The volume per atom, density and formation energy of 15 crystals of space group Cmmm are shown below. They were computed with GPAW 26.7.0 at the PBE level. Unlike the other values, the mean atomic mass follows directly from the formula.

| crystal | mean atomic mass (u) | volume per atom (Å³) | density (g/cm³) | formation energy (eV/atom) |
|---|---|---|---|---|
| GeSnTe4 | 116.96 | 33.88 | 5.7 | 0.17 |
| NiCu | 61.12 | 11.44 | 8.9 | 0.07 |
| TaMn | 117.94 | 14.75 | 13.3 | 0.05 |
| TaNb | 136.93 | 18.19 | 12.5 | 0.00 |
| WMoSi2Ge2 | 80.20 | 14.53 | 9.2 | −0.20 |
| NbVSi2 | 50.00 | 14.53 | 5.7 | −0.30 |
| BaCaGa8 | 73.52 | 22.21 | 5.5 | −0.39 |
| Ir3O8 | 64.06 | 11.54 | 9.2 | −0.44 |
| Al8CoCuRh2 | 45.35 | 16.46 | 4.6 | −0.45 |
| HfSi | 103.29 | 17.82 | 9.6 | −0.45 |
| CeNi4Si | 67.16 | 13.92 | 8.0 | −0.58 |
| InSbS2O2 | 55.45 | 17.97 | 5.1 | −0.70 |
| NbTeO | 78.83 | 18.75 | 7.0 | −1.22 |
| Ti3SiO8 | 24.97 | 10.03 | 4.1 | −2.84 |
| BaSrHf2O6 | 67.79 | 14.60 | 7.7 | −3.30 |

The table shows a tendency. The higher the mean atomic mass, the higher the density, in most cases. GeSnTe4 and Ir3O8 are an exception. GeSnTe4 has the higher mean atomic mass (116.96 u against 64.06 u). Yet its density is lower, at 5.7 g/cm³ against 9.2 g/cm³. The lower density of GeSnTe4 compared with Ir3O8 comes from the space its atoms occupy. The volume per atom is 33.88 Å³ for GeSnTe4 and 11.54 Å³ for Ir3O8. This outweighs the heavier atoms of GeSnTe4. The mean atomic mass of GeSnTe4 and TaMn is nearly the same (116.96 u and 117.94 u). Their density values, 5.7 g/cm³ and 13.3 g/cm³, are clearly apart. The density of TaMn is 13.3 g/cm³. This is the highest value in the table. The density of Ti3SiO8 is the lowest, at 4.1 g/cm³. These calculations do not tell whether each crystal can be made. Some are known only on paper.